I ran PET-OMat-S calculations in UPET for 11 crystals that contain strontium, and the table gives the elastic constant C33 and shear modulus that came out of them. I did not calculate the mean atomic mass. It comes directly from the chemical formula.

```
crystal	mean atomic mass (u)	C33 (GPa)	shear modulus (GPa)
Sr2TiCrO6 (P4/mmm)	37.11	238.4	92
SrFeReAsO6 (R3)	50.06	86.9	14
Sr2MnOsO6 (P4/mmm)	51.64	245.8	56
Sr2NiOsO6 (P4/mmm)	52.02	234.5	62
Sr2ZrTaO6 (P4/mmm)	54.34	329.5	74
SrGaNi2Si (I4mm)	60.56	73.0	27
SrAl2Ag (P4/mmm)	62.36	92.7	23
SrZrNi10 (P6/mmm)	63.81	279.0	68
SrTaSeO2 (P4/mmm)	75.91	156.6	43
SrCoAgAs2 (P4/nmm)	80.85	127.9	38
Sr2SnBiP2 (P4mm)	94.15	92.3	20
```

A higher shear modulus usually goes with a higher elastic constant C33 here. Compare Sr2TiCrO6 with SrZrNi10. Although Sr2TiCrO6 has the higher shear modulus, 92 GPa against 68 GPa, its elastic constant C33 of 238.4 GPa is lower than that of SrZrNi10, 279.0 GPa. The tendency is likewise broken by SrGaNi2Si and Sr2SnBiP2: the shear modulus is higher for SrGaNi2Si (27 GPa) than for Sr2SnBiP2 (20 GPa), but the elastic constant C33 is lower for SrGaNi2Si (73.0 GPa) than for Sr2SnBiP2 (92.3 GPa). The highest shear modulus in the table belongs to Sr2TiCrO6, at 92 GPa, and the lowest to SrFeReAsO6, at 14 GPa.